We calculate the volume per atom and density of 11 crystals of space group Cmm2 with PBE, using VASP, and collect the results in the table below. We take the mean atomic mass directly from the formula, not from the calculations.

```
crystal	volume per atom (Å³)	density (g/cm³)	mean atomic mass (u)
In8Te6SeS	32.6	5.72	112
WMoSi2Ge2	14.5	9.17	80
Cs3Rb2KBr3Cl3	36.5	3.62	80
Zn3Cd3Se2C2	19.3	6.15	72
VCu3Se2S2	21.2	4.53	58
Hf2NbSiO8	11.3	7.45	50
Zr2Hf2H7O	9.4	8.28	47
Si5Ge3	21.5	3.45	45
HfSi2SnO8	10.2	6.50	40
Si7Sn	23.3	2.80	39
Si7Ge	22.0	2.54	34
```

Among the crystals, Cs3Rb2KBr3Cl3 reaches the largest volume per atom with 36.5 Å³, while Zr2Hf2H7O shows the smallest volume per atom with 9.4 Å³. Crystals with a larger volume per atom mostly have a lower density.

A comparison of In8Te6SeS and Si5Ge3 runs against this tendency. In8Te6SeS has the larger volume per atom of the two (32.6 Å³ against 21.5 Å³), while its density (5.72 g/cm³) is higher than that of Si5Ge3 (3.45 g/cm³). Although the atoms of In8Te6SeS take up more room than those of Si5Ge3, In8Te6SeS has the higher density. Its mean atomic mass of 112 u exceeds the 45 u of Si5Ge3 enough to outweigh the larger volume, since density equals mean atomic mass over volume per atom. For the 3 crystals that contain hafnium, the mean volume per atom is 10.3 Å³, compared with 23.9 Å³ for the rest.